Below, the electron affinity and band gap are listed for 10 films with (110) faces that contain oxygen. These values were obtained from calculations with PBE+D3(BJ) in VASP 6.6.1. Before these calculations, the structures were relaxed with PBE.

```
crystal	crystal structure	film	electron affinity (eV)	band gap (eV)
Si4SO7(110)	–	12 Å, S at the surface	4.0	3.08
SnSiO4(110)	I4_1/amd	7.0 Å	6.2	1.68
NaAgO(110)	half-Heusler	6.0 Å	3.5	0.46
CaO(110)	rock salt	10.2 Å	1.4	2.21
MgO(110)	rock salt	4.5 Å	3.2	1.22
Na2HgO2(110)	I4/mmm	9.8 Å	2.9	1.92
Ge2N2O(110)	Imm2	11.8 Å	5.1	1.69
Si4SeO7(110)	–	12 Å, Se at the surface	3.9	2.67
LaSO(110)	Cmce	10.9 Å	1.9	1.81
SiO2(110)	rutile	12.0 Å	4.1	3.91
```

No clear tendency is found when the band gap is compared with the electron affinity in this set. Averaged over the 4 crystals that contain silicon, the electron affinity comes to 4.5 eV. The other crystals give a mean of 3.0 eV. The electron affinity ranges from 1.4 eV for CaO(110) to 6.2 eV for SnSiO4(110).